**Point defects in crystals that contain sulfur: change in volume per atom, distance to the site's neighbours and substitution energy**

Set: 19 point defects in crystals that contain sulfur. Quantities: change in volume per atom, distance to the site's neighbours and substitution energy. Source: PBE+D3(BJ) calculations in VASP.

| crystal | crystal structure | defect | change in volume (%) | mean distance to neighbours (Å) | substitution energy (eV) |
|---|---|---|---|---|---|
| NbW3S8 | P-6m2 | Se-doped, cell of 36 atoms | 0.6 | 2.54 | 0.57 |
| PtTeS | P-3m1 | Sb-doped, cell of 24 atoms | -0.5 | 2.68 | 0.03 |
| SnS2 | P6_3mc | O-doped, cell of 24 atoms | -1.6 | 2.21 | -1.10 |
| WSeS | P-6m2 | Br-doped, cell of 24 atoms | 0.5 | 2.63 | 1.16 |
| HfSeS | P-6m2 | Te-doped, cell of 24 atoms | 1.4 | 2.88 | 0.80 |
| W2TeS3 | P3m1 | As-doped, cell of 24 atoms | 0.0 | 2.55 | 1.75 |
| HfS2 | CdI2 type | Sc-doped, +3% biaxial strain in the (0001) plane, cell of 27 atoms | -2.1 | 2.59 | 0.44 |
| HfSnS4 | P3m1 | Se-doped, cell of 24 atoms | 1.0 | 2.68 | 0.32 |
| PtSnSe3S | P3m1 | Br-doped, cell of 24 atoms | 4.1 | 2.89 | 0.02 |
| TaWSe2S2 | P3m1 | N-doped, cell of 24 atoms | -0.7 | 2.02 | 1.15 |
| HfSn3Se6S2 | P3m1 | I-doped, cell of 36 atoms | 1.3 | 3.00 | 0.14 |
| VMoSe2S2 | P3m1 | Br-doped, cell of 24 atoms | -0.9 | 2.58 | 0.54 |
| Zr2SeS3 | P3m1 | As-doped, cell of 24 atoms | 1.1 | 2.63 | 2.19 |
| WMo3S8 | Pmm2 | Ta-doped, cell of 24 atoms | 0.5 | 2.43 | -0.46 |
| ZrHfTeS3 | P3m1 | V-doped, cell of 24 atoms | -3.2 | 2.43 | 3.13 |
| TiSnTe2S2 | P3m1 | As-doped, cell of 24 atoms | 1.3 | 2.64 | 0.94 |
| TiSnSe2S2 | P2/m | Al-doped, cell of 24 atoms | -3.0 | 2.47 | -1.08 |
| ZrSeS | P-6m2 | I-doped, cell of 24 atoms | 1.9 | 2.96 | -0.41 |
| GaInS2 | R3m | Hg-doped, cell of 28 atoms | -1.1 | 2.58 | 1.52 |

A larger distance to the site's neighbours usually goes with a larger change in volume per atom in this table. Not all pairs follow the trend. Sc-doped HfS2 has a larger distance to the site's neighbours than Ta-doped WMo3S8 (2.59 Å vs. 2.43 Å). Its change in volume per atom is smaller, though: -2.1 % vs. 0.5 %. Top of the range in change in volume per atom: Br-doped PtSnSe3S, 4.1 %. Bottom: V-doped ZrHfTeS3, -3.2 %.